Calculated values of defect formation energy, maximum shift of a host atom and outward shift of the neighbours for silicon vacancies

The following table reports calculated defect formation energy, maximum shift of a host atom and outward shift of the neighbours for 7 silicon vacancies, obtained with SevenNet-l3i5 in SevenNet.

```
crystal    crystal structure                                                defect  defect formation energy (eV)  max. shift of a host atom (Å)  mean outward shift of neighbours (Å)
LaSi                    Pnma                          Si vacancy, cell of 31 atoms                          1.89                            0.1                                   0.1
VSiC2                   P3m1            Si vacancy (site 2 of 2), cell of 31 atoms                          5.55                            0.6                                   0.3
Si3Ge5Sn2                 Cm            Si vacancy (site 2 of 3), cell of 29 atoms                          0.56                            2.0                                  -0.5
Si2GeN4                   Pm            Si vacancy (site 1 of 4), cell of 27 atoms                         10.93                            0.2                                   0.2
Co3NiSi8                Cmmm  Si vacancy (next to 2 Co and 2 Ni), cell of 23 atoms                          1.59                            0.1                                   0.0
Si7Ge                     Pm            Si vacancy (site 5 of 7), cell of 31 atoms                          2.33                            0.4                                  -0.3
Si4GeSn                 Imm2  Si vacancy (next to 2 Ge and 2 Si), cell of 29 atoms                          2.33                            0.3                                  -0.2
```

The largest outward shift of the neighbours in the table belongs to the Si vacancy in VSiC2 (0.3 Å) and the smallest outward shift of the neighbours to the Si vacancy in Si3Ge5Sn2 (-0.5 Å). In general, the outward shift of the neighbours increases with the defect formation energy, so that a higher defect formation energy mostly goes along with a larger outward shift of the neighbours. For the Si vacancy in Si7Ge and the Si vacancy in Co3NiSi8 the trend is reversed: the Si vacancy in Si7Ge has the higher defect formation energy of the two (2.33 eV against 1.59 eV), while its outward shift of the neighbours is smaller (-0.3 Å against 0.0 Å). Separating the 4 crystals that contain germanium from the rest gives mean values of the outward shift of the neighbours of -0.2 Å and 0.1 Å, respectively. The defects were treated as neutral, and their energies are referenced to atoms exchanged with the pure elements.